# Films with (110) faces, surface energy and work function

For each of 18 films with (110) faces, the table gives surface energy and work function. These are PBE results obtained with GPAW.

```
crystal          crystal structure    film  surface energy (J/m²)  work function (eV)
W2Si3Ge(110)                  P4mm   6.9 Å                    2.1               4.335
ZnNi2Cu(110)               Heusler   6.1 Å                    1.7               4.802
MgRh(110)                CsCl type   6.6 Å                    1.5               4.358
AlNiCu(110)                   Imm2  10.5 Å                    1.4               4.770
ZrTi2N3(110)                I4/mmm   4.4 Å                    1.3               2.465
TiAl4(110)                    C2/m   9.0 Å                    1.3               4.174
ScInCu2(110)               Heusler   4.5 Å                    1.2               4.073
Al2NiCu2Ag(110)               P4mm   4.3 Å                    1.1               4.638
ScAg(110)                CsCl type   9.7 Å                    1.1               3.608
MgAu(110)                CsCl type  14.0 Å                    0.8               4.149
LuSe(110)                rock salt  11.9 Å                    0.7               3.322
NiPdGe2(110)                  Pmm2   7.3 Å                    0.7               4.646
Li2MgCd(110)               Heusler   9.5 Å                    0.6               3.486
LiAg(110)                CsCl type  13.4 Å                    0.6               3.477
Ca(110)                        fcc   9.8 Å                    0.5               2.832
GePb(110)              zinc blende   9.1 Å                    0.5               4.304
Ni3Se4(110)                   C2/m   3.5 Å                    0.3               4.956
CuSe2(110)                    Pa-3   6.6 Å                    0.3               5.080
```

Work function and surface energy show no clear relation in this table. The work function of CuSe2(110), 5.080 eV, is the largest in the table. That of ZrTi2N3(110), 2.465 eV, is the smallest.